This section collects the maximum zone-centre phonon frequency without LO shift and elastic constant C33 of 14 crystals that contain scandium. Every value was obtained from MACE-MPA-0 calculations carried out in MACE 0.3.16.

```json
[
  {"crystal": "Sc5FeSb3", "structure": "P6_3/mcm", "max. phonon at Γ, no LO shift (cm⁻¹)": 210.2, "C33 (GPa)": 97.2},
  {"crystal": "Sc2GaCo", "structure": "P4/mmm", "max. phonon at Γ, no LO shift (cm⁻¹)": 218.1, "C33 (GPa)": 118.8},
  {"crystal": "Sc5NiSb3", "structure": "P6_3/mcm", "max. phonon at Γ, no LO shift (cm⁻¹)": 219.0, "C33 (GPa)": 101.4},
  {"crystal": "Lu2ScGaS6", "structure": "P-6m2", "max. phonon at Γ, no LO shift (cm⁻¹)": 365.8, "C33 (GPa)": 106.1},
  {"crystal": "ScAlFe4N2", "structure": "P-6m2", "max. phonon at Γ, no LO shift (cm⁻¹)": 443.8, "C33 (GPa)": 279.0},
  {"crystal": "ScFe2BiO6", "structure": "R3", "max. phonon at Γ, no LO shift (cm⁻¹)": 569.0, "C33 (GPa)": 171.0},
  {"crystal": "Sc2AlGaN4", "structure": "I-4", "max. phonon at Γ, no LO shift (cm⁻¹)": 612.2, "C33 (GPa)": 178.8},
  {"crystal": "ScNbC2", "structure": "R-3m", "max. phonon at Γ, no LO shift (cm⁻¹)": 641.9, "C33 (GPa)": 442.2},
  {"crystal": "ScGa4InN6", "structure": "P3m1", "max. phonon at Γ, no LO shift (cm⁻¹)": 664.2, "C33 (GPa)": 261.7},
  {"crystal": "ScAl5Ag6O12", "structure": "P-31m", "max. phonon at Γ, no LO shift (cm⁻¹)": 667.4, "C33 (GPa)": 433.3},
  {"crystal": "ScAlGaN3", "structure": "P3m1", "max. phonon at Γ, no LO shift (cm⁻¹)": 667.6, "C33 (GPa)": 466.8},
  {"crystal": "ScHf2TaO8", "structure": "I-4", "max. phonon at Γ, no LO shift (cm⁻¹)": 788.3, "C33 (GPa)": 286.2},
  {"crystal": "LuScAl2O6", "structure": "P4/mmm", "max. phonon at Γ, no LO shift (cm⁻¹)": 844.5, "C33 (GPa)": 408.4},
  {"crystal": "Sc3PO7", "structure": "R3m", "max. phonon at Γ, no LO shift (cm⁻¹)": 975.5, "C33 (GPa)": 188.9}
]
```

At 466.8 GPa, the elastic constant C33 of ScAlGaN3 is highest among these crystals, and at 97.2 GPa, that of Sc5FeSb3 is lowest. Sorting the crystals by maximum zone-centre phonon frequency without LO shift reveals a general tendency for the elastic constant C33 to be higher where the maximum zone-centre phonon frequency without LO shift is higher. The trend does not hold for every pair. For Sc3PO7 the maximum zone-centre phonon frequency without LO shift is 975.5 cm⁻¹, higher than the 641.9 cm⁻¹ of ScNbC2, but the elastic constant C33 of Sc3PO7 is 188.9 GPa, which is lower than the 442.2 GPa found for ScNbC2. Taking the 5 crystals that contain aluminium as one group, their mean elastic constant C33 comes to 353.3 GPa, against 197.1 GPa for all other crystals in the table. For ScGa4InN6 and ScAl5Ag6O12, the maximum zone-centre phonon frequency without LO shift takes almost the same value (664.2 cm⁻¹ and 667.4 cm⁻¹), whereas the elastic constant C33 clearly does not (261.7 GPa and 433.3 GPa).